The table lists the band gaps of 13 crystals of three elements, calculated with HSE03 in VASP 6.6.1. All calculations start from structures previously relaxed with PBEsol. Mean atomic masses are taken from the chemical formula, not calculated.

```
crystal                mean atomic mass (u)  band gap (eV)
Pb2SeS (Imma)                         131.4          0.489
Cs2SnI6 (Fm-3m)                       127.3          0.537
CrAuTe2 (P-3m1)                       126.0          0.000
KAg2Sb (Heusler)                       94.1          0.000
HfNiSi (half-Heusler)                  88.4          0.767
AlInSe2 (Pmn2_1)                       74.9          1.482
Cs2SnCl6 (Fm-3m)                       66.4          3.704
Ga3As2P (P3m1)                         65.0          1.548
Li3TlSe2 (Cmme)                        63.9          0.495
SrHfO3 (I4/mcm)                        62.8          5.425
K2ICl (P4/mmm)                         60.1          5.183
TiHgO3 (R-3c)                          59.3          2.582
InBN2 (R3m)                            38.4          1.689
```

With almost equal band gaps, 0.489 eV and 0.495 eV, Pb2SeS and Li3TlSe2 still differ clearly in mean atomic mass: 131.4 u against 63.9 u. Across the table, the mean atomic mass largely falls as the band gap rises. AlInSe2 and Li3TlSe2 do not follow this: AlInSe2 has the larger band gap (1.482 eV against 0.495 eV), but its mean atomic mass is higher (74.9 u against 63.9 u).